Calculated change in volume per atom, substitution energy and distance to the site's neighbours of point defects in crystals that contain germanium

Listed below are the change in volume per atom, substitution energy and distance to the site's neighbours of 15 point defects in crystals that contain germanium. None of the values is taken from experiment: each was calculated with PET-MAD-S 1.6, with UPET 0.3.1 used for the runs.

| crystal | crystal structure | defect | change in volume (%) | substitution energy (eV) | mean distance to neighbours (Å) |
|---|---|---|---|---|---|
| PdPtSiGe | P2_1/m | Bi-doped, cell of 32 atoms | 2.66 | 1.1 | 2.8609 |
| Mo3Ge | Pm-3n | V-doped, cell of 32 atoms | -0.60 | -0.5 | 2.8482 |
| Mg2Ge | antifluorite | In-doped, cell of 48 atoms | 1.28 | 1.1 | 2.7990 |
| Co4SiGe3 | R3 | Bi-doped, cell of 32 atoms | 4.86 | 3.5 | 2.7552 |
| WSiGe | I4mm | Sb-doped, cell of 27 atoms | 1.97 | 1.7 | 2.7360 |
| Si3Ge2SnC2 | Pmm2 | Sb-doped, +3% biaxial strain in the (001) plane, cell of 32 atoms | 1.36 | 0.0 | 2.6427 |
| SiGe3 | R3m | Sb-doped, cell of 28 atoms | 2.10 | 0.7 | 2.6294 |
| Ge3C | P3m1 | Bi-doped, cell of 32 atoms | 2.84 | 2.1 | 2.5968 |
| CaSiGe | R3m | As-doped, cell of 36 atoms | 0.03 | -0.6 | 2.5660 |
| Si3Ge6Sn | Cm | As-doped, cell of 30 atoms | 0.88 | 0.4 | 2.4880 |
| SiGe | Iba2 | Al-doped, cell of 32 atoms | 0.20 | 0.2 | 2.4727 |
| Si6GeC | Pm | Sb-doped, cell of 32 atoms | 1.50 | 0.8 | 2.2272 |
| Si5Ge3 | R3m | C-doped, cell of 32 atoms | -4.09 | 1.7 | 2.0337 |
| Si3Ge3N8 | Pm | In-doped, cell of 28 atoms | 3.67 | 3.1 | 2.0179 |
| GeO2 | P4_2/mnm | Al-doped, cell of 24 atoms | 0.10 | -2.0 | 1.8939 |

Crystals with a larger change in volume per atom are generally found to have a higher substitution energy as well, although the trend is not followed in every case. An exception to this is found in Sb-doped Si3Ge2SnC2 and C-doped Si5Ge3. The change in volume per atom of Sb-doped Si3Ge2SnC2 is larger (1.36 % against -4.09 %), yet its substitution energy is lower, at 0.0 eV compared with 1.7 eV. The largest change in volume per atom in the table is found for Bi-doped Co4SiGe3, at 4.86 %, and the smallest change in volume per atom for C-doped Si5Ge3, at -4.09 %.

The defects are neutral, and their energies are given for atoms exchanged with the pure elements.